### Calculated formation energy, mean nearest-neighbour distance and band gap for crystals that contain nitrogen

The formation energy, mean nearest-neighbour distance and band gap below were calculated for 10 crystals that contain nitrogen with r2SCAN+D3(BJ), using GPAW.

| crystal | structure | formation energy (eV/atom) | mean nearest-neighbour distance (Å) | band gap (eV) |
|---|---|---|---|---|
| AlB5N6 | P-62m | -1.18 | 1.482 | 4.435 |
| B4PN3 | P-6m2 | -0.30 | 1.568 | 0.201 |
| InB3PN3 | Pmm2 | -0.13 | 1.576 | 0.441 |
| InB5P3N3 | P3m1 | -0.26 | 1.762 | 0.000 |
| ZnGeN2 | P-6m2 | 0.65 | 1.864 | 0.000 |
| CdSiN2 | P-6m2 | 0.99 | 1.936 | 0.000 |
| InBPN | P-6m2 | 0.29 | 1.963 | 0.000 |
| LiCdN | half-Heusler | -0.08 | 2.294 | 0.000 |
| Ca2N | R-3m | -0.91 | 2.417 | 0.000 |
| Sr2N | R-3m | -0.71 | 2.597 | 0.000 |

On the whole, the mean nearest-neighbour distance is smaller where the band gap is larger. InB3PN3 goes against this: its band gap is larger than that of B4PN3 (0.441 eV against 0.201 eV), yet its mean nearest-neighbour distance is larger (1.576 Å against 1.568 Å). The mean nearest-neighbour distance ranges from 1.482 Å for AlB5N6 to 2.597 Å for Sr2N.